Films that contain copper: surface energy, work function and density of states near the Fermi level

Here we compare 18 films that contain copper by their surface energy, work function and density of states near the Fermi level. All values come from calculations with PBE in Quantum ESPRESSO.

| crystal | crystal structure | film | surface energy (J/m²) | work function (eV) | DOS within 0.2 eV of the Fermi level (states/eV per atom) |
|---|---|---|---|---|---|
| TiCu(100) | P4/nmm | 4.7 Å | 2.023 | 3.689 | 1.14 |
| TaCu(10-10) | R-3m | 4.0 Å | 1.967 | 4.163 | 0.93 |
| Al7Cu(11-20) | R-3m | 4.3 Å | 0.998 | 4.237 | 0.39 |
| CuAuSb2(10-10) | P-3m1 | 11.3 Å | 0.333 | 4.338 | 0.31 |
| Cu3Sn(0001) | P6_3/mmc | 4.3 Å | 0.893 | 4.371 | 0.50 |
| CuAg2Sn(010) | P2_1/m | 7.0 Å | 0.672 | 4.372 | 0.37 |
| Al3Cu2(10-10) | P-3m1 | 7.2 Å | 1.394 | 4.405 | 0.40 |
| CoNiCu(11-20) | P3m1 | 6.3 Å | 2.068 | 4.432 | 1.15 |
| NiCu2(100) | C2/m | 11.4 Å | 1.991 | 4.442 | 0.95 |
| Zn3Cu(0001) | P6_3/mmc | 4.3 Å | 0.804 | 4.460 | 0.44 |
| CuAuSn(001) | I4/mmm | 13.0 Å | 0.606 | 4.487 | 0.34 |
| ZnCu(110) | CsCl type | 14.7 Å | 1.108 | 4.624 | 0.31 |
| CuRh2(101) | I4/mcm | 9.1 Å | 1.534 | 4.635 | 1.74 |
| Cu3Pd2(10-11) | R-3m | 7.0 Å | 1.562 | 4.767 | 0.85 |
| Al3NiCuIr(110) | P4mm | 4.2 Å | 1.511 | 4.772 | 0.50 |
| Fe2CoCu(110) | Pmmm | 6.2 Å | 2.002 | 4.817 | 1.22 |
| AlCu5(001) | P2/m | 6.3 Å | 1.341 | 4.827 | 0.34 |
| CuS2(100) | Pnnm | 7.1 Å | 0.444 | 5.121 | 0.63 |

We find no clear pattern between the density of states near the Fermi level and the work function in these crystals. The work function ranges from 3.689 eV for TiCu(100) to 5.121 eV for CuS2(100). Although the density of states near the Fermi level of TiCu(100) (1.14 states/eV per atom) almost equals that of CoNiCu(11-20) (1.15 states/eV per atom), their work functions differ clearly: 3.689 eV against 4.432 eV.